### Calculated minimum direct gap and ionisation energy of sheets that contain selenium

The table lists 17 sheets that contain selenium with their minimum direct gap and ionisation energy. All values were calculated with r2SCAN+D3(BJ) in GPAW.

```
crystal                         form  minimum direct gap (eV)  ionisation energy (eV)
HfSnSe2S2                   2 layers                     1.09                    6.42
ZrSn3Se8                    2 layers                     0.61                    6.38
Hf2Sn2Se5S3             single layer                     1.64                    6.35
HfSn2Se5S                   2 layers                     1.24                    6.27
ZrPtSn2Se8              single layer                     0.68                    6.09
Al2SeS        turned 180°, Se over S                     2.90                    6.08
TiSn2Se6                    2 layers                     0.76                    6.01
Bi2TeSe2     turned 180°, Se over Se                     1.46                    5.96
Zr2HfSe6                    2 layers                     1.48                    5.94
GeAsSe                      2 layers                     2.15                    5.89
NbSeSBr2                single layer                     1.50                    5.82
W2SeS3                  single layer                     1.90                    5.75
Hf2TiSe6                    2 layers                     0.32                    5.68
Sb2TeSe2                single layer                     1.19                    5.61
BiSb3Se6                    2 layers                     0.60                    5.47
WMoSe2S2                    3 layers                     1.50                    5.28
WMoTeSe3                    2 layers                     1.35                    4.72
```

The minimum direct gap ranges from 0.32 eV for Hf2TiSe6 to 2.90 eV for Al2SeS. For these crystals, the minimum direct gap and the ionisation energy do not seem to be related. Group the crystals that contain sulfur. There are 7 of them, with a mean minimum direct gap of 1.68 eV. The others average 1.06 eV.